**Crystals that contain phosphorus: computed density, static permittivity and refractive index**

Below are the density, static permittivity and refractive index of 7 crystals that contain phosphorus. These were computed, not measured. We used PBE as run in Quantum ESPRESSO 7.5. The mean atomic mass came from the formula alone, not from the calculations.

```
crystal	structure	density (g/cm³)	mean atomic mass (u)	static relative permittivity	long-wavelength refractive index
Al2InP3	Pmm2	3.21	43.62	11.5	3.0
Mg2PCl	P3m1	2.17	28.76	14.3	2.3
LiBeP	P4/nmm	2.00	15.64	15.2	2.9
MgBe2P2	P-3m1	2.42	20.86	17.6	3.1
BeCdSi2P4	I-4	3.27	37.69	12.3	3.2
GaAlP2	P3m1	3.16	39.66	11.6	3.1
Mg2PBr	P3m1	2.83	39.87	13.3	2.4
```

Of all the crystals, BeCdSi2P4 reached the highest density: 3.27 g/cm³. LiBeP had the lowest density: 2.00 g/cm³. We saw a tendency in the table. Where the static permittivity was higher, the density was mostly lower. An exception appeared with MgBe2P2. Its static permittivity of 17.6 exceeded the 14.3 of Mg2PCl. Its density of 2.42 g/cm³ was nonetheless higher than that of Mg2PCl, which was 2.17 g/cm³.